Calculated minimum optical phonon frequency, density, mean nearest-neighbour distance and maximum zone-centre phonon frequency without LO shift of crystals of two elements

Using the unnamed code at the r2SCAN level, we calculated the minimum optical phonon frequency, density, mean nearest-neighbour distance and maximum zone-centre phonon frequency without LO shift of 12 crystals of two elements. The results are tabulated below.

```
crystal     structure  min. optical phonon at Γ (cm⁻¹)  density (g/cm³)  mean nearest-neighbour distance (Å)  max. phonon at Γ, no LO shift (cm⁻¹)
TiO2         I4_1/amd                            137.7              3.9                               1.9328                                 630.9
MoP          P6_3/mmc                            119.3              7.3                               2.4503                                 449.3
TaW2            P-3m1                            152.9             18.5                               2.7663                                 192.8
Ta2O5          I4/mmm                           -186.1              5.6                               1.9060                                1055.1
Hf2N        CdI2 type                            113.8             13.2                               2.2584                                 500.6
ZnGa           P4/mmm                             88.9              6.8                               2.4875                                 120.4
Al3Co2          P-3m1                            206.7              4.9                               2.4009                                 394.9
VS2            rutile                             52.1              3.7                               2.2910                                 425.5
ZnO          wurtzite                             92.2              5.7                               1.9703                                 545.7
Ge3C             P3m1                             74.2              5.6                               2.1259                                 622.0
LiPt          WC type                            205.9             12.3                               2.6285                                 431.5
Ir2Sb    antifluorite                            156.2             15.4                               2.6068                                 226.7
```

The mean nearest-neighbour distance and the maximum zone-centre phonon frequency without LO shift broadly move in opposite directions: crystals with a larger mean nearest-neighbour distance mostly show a lower maximum zone-centre phonon frequency without LO shift. MoP and VS2 go against this tendency. MoP has the larger mean nearest-neighbour distance (2.4503 Å against 2.2910 Å), yet its maximum zone-centre phonon frequency without LO shift is higher (449.3 cm⁻¹ against 425.5 cm⁻¹). The comparison of LiPt with ZnGa also runs counter to the trend. With 2.6285 Å, LiPt has the larger mean nearest-neighbour distance (the value for ZnGa is 2.4875 Å), but its maximum zone-centre phonon frequency without LO shift of 431.5 cm⁻¹ is higher than the 120.4 cm⁻¹ obtained for ZnGa. The 3 crystals that contain oxygen have a mean maximum zone-centre phonon frequency without LO shift of 743.9 cm⁻¹, compared with 373.7 cm⁻¹ for the rest.

In the table of phonon frequencies, negative entries stand for imaginary frequencies. Any such entry means that the structure is not stable as given.